The table below lists the work function and mean nearest-neighbour distance of 9 films that contain nickel, which I calculated with PBE in CP2K.

```
crystal,crystal structure,film,work function (eV),mean nearest-neighbour distance (Å)
YNi(010),Pnma,6.1 Å,3.45,2.6155
BaNi2As2(001),C2/m,11.9 Å,4.19,2.5236
NiPtGe2(100),Pmn2_1,3.7 Å,4.59,2.5006
VNi2(001),–,"8 Å, Ni at the surface",4.72,2.4937
AlNi(001),P2_13,9.3 Å,4.47,2.4123
AlNi3Ge2(001),–,"9 Å, Al at the surface",3.84,2.3527
NiGe(010),Pnma,8.7 Å,4.34,2.3480
NiSi2(111),fluorite,12.4 Å,4.49,2.3406
CoNi3Si4(001),–,"11 Å, Co at the surface",4.45,2.2694
```

The mean nearest-neighbour distance ranges from 2.2694 Å for CoNi3Si4(001) to 2.6155 Å for YNi(010). In this set, knowing the mean nearest-neighbour distance of a crystal tells me little about its work function.